### Mean nearest-neighbour distance and minimum direct gap in a set of films with (100) faces

This table covers mean nearest-neighbour distance and minimum direct gap for 12 films with (100) faces. The numbers come from calculations. They were run in VASP with PBE.

| crystal | crystal structure | film | mean nearest-neighbour distance (Å) | minimum direct gap (eV) |
|---|---|---|---|---|
| HfTiO4(100) | I-4m2 | 3.9 Å | 1.9040 | 3.927 |
| LuInO3(100) | C2/m | 11.7 Å | 2.1564 | 2.217 |
| Zn4BeSe5(100) | I-4m2 | 5.9 Å | 2.3704 | 2.009 |
| AlInSbN3(100) | – | 10 Å, Sb at the surface | 1.9841 | 1.855 |
| GaPSe4(100) | I-4 | 6.0 Å | 2.2439 | 1.622 |
| WO3(100) | P4/ncc | 10.7 Å | 1.8014 | 1.435 |
| AlGa4P5(100) | I-4 | 8.7 Å | 2.3827 | 1.342 |
| Cd2HgTe3(100) | I-4m2 | 7.1 Å | 2.8232 | 1.121 |
| In3AsP2(100) | I-4m2 | 6.4 Å | 2.5877 | 1.000 |
| AlGa2SbP2(100) | I-4m2 | 8.1 Å | 2.4151 | 0.810 |
| In5SbAs2P2(100) | Imm2 | 6.6 Å | 2.6282 | 0.764 |
| RbCuTe(100) | P4/nmm | 9.4 Å | 2.8532 | 0.666 |

Among these crystals, RbCuTe(100) has the largest mean nearest-neighbour distance. WO3(100) has the smallest one. The mean nearest-neighbour distance and the minimum direct gap tend to move in opposite directions. A larger mean nearest-neighbour distance usually comes with a smaller minimum direct gap. An exception is LuInO3(100) compared with WO3(100). Its mean nearest-neighbour distance is larger: 2.1564 Å versus 1.8014 Å. Its minimum direct gap is larger: 2.217 eV versus 1.435 eV. The same kind of exception appears with Cd2HgTe3(100) and AlGa2SbP2(100). Cd2HgTe3(100) has the larger mean nearest-neighbour distance of the two. It has 2.8232 Å, and AlGa2SbP2(100) has 2.4151 Å. The minimum direct gap of Cd2HgTe3(100) is nonetheless larger. Cd2HgTe3(100) has 1.121 eV, and AlGa2SbP2(100) has 0.810 eV.